This table holds the elastic constant C44 and elastic constant C13 that I calculated for 20 crystals of four elements. The calculations were done with SevenNet-0 in SevenNet.

```
crystal     structure  C44 (GPa)  C13 (GPa)
Hf3TaW2N6         P-6      54.12     200.40
CoNiRuSi6        I4mm      22.50     152.42
TiCo2RuSi4       R-3m      53.61     141.82
ScAl2RuO6          R3      73.10     115.65
Al6CoNiRu        P3m1      36.20     108.49
Sr2HfTiO6        P4/m      94.16     106.21
ScGaCu2O4       P-3m1      15.73      97.85
Au5HgSbO6       P-31c      11.94      83.97
Sr2TaBiO6         R-3      41.17      83.23
SrZrS2F2         P4mm      35.27      83.06
Zr2TiNbO8         I-4      16.51      76.80
HfTiIn2Si2      P-3m1      17.77      70.79
KNaNb2O6           R3      10.58      52.69
Al2Ga3InP6       P3m1      25.04      48.14
Na2CaSiO4       I-42m       6.91      42.83
Zn6TeSeS4        P3m1      19.99      41.45
Al4Bi2SbP        P3m1      16.34      36.61
KIn2AgSe2       P-3m1      11.84      31.68
KCo2SbAs         I4mm      15.59      31.10
K6IBrO2        P4/mmm      11.34       9.41
```

The highest elastic constant C44 in the table belongs to Sr2HfTiO6 (94.16 GPa), the lowest to Na2CaSiO4 (6.91 GPa). Sorting by elastic constant C13 shows a tendency: the crystals with a higher elastic constant C13 mostly have a higher elastic constant C44. An exception is ScGaCu2O4: its elastic constant C13 (97.85 GPa) is higher than that of Al2Ga3InP6 (48.14 GPa), yet its elastic constant C44 (15.73 GPa) is lower than that of Al2Ga3InP6 (25.04 GPa).

The results do not establish that all of these crystals can be made. Some of them are only known on paper.